### Point defects in crystals that contain selenium: calculated distance to the site's neighbours and change in volume per atom

Below are calculated values of the distance to the site's neighbours and change in volume per atom for 7 point defects in crystals that contain selenium, obtained with r2SCAN+rVV10 in the unnamed plane-wave code.

```
crystal     crystal structure                      defect  mean distance to neighbours (Å)  change in volume (%)
InCuSe2                 I-42d                      10% Be                             2.27                 -0.03
Se                     P3_121                    5.56% Cu                             2.42                 -5.25
Na2LiCuSe2              P-6m2                    12.5% Cl                             2.41                  3.76
GeSeS                   P-3m1  In-doped, cell of 24 atoms                             2.57                  0.84
HfSe2               CdI2 type                    11.1% Ru                             2.57                 -2.29
PbSe                rock salt                    12.5% Na                             3.01                 -3.03
Zn3Al2Se6                  R3   I-doped, cell of 44 atoms                             2.91                  2.08
```

Across the table, the change in volume per atom ranges from -5.25 % for Se with 5.56% Cu to 3.76 % for Na2LiCuSe2 with 12.5% Cl. Sorting the crystals by change in volume per atom gives no clear ordering of the distance to the site's neighbours.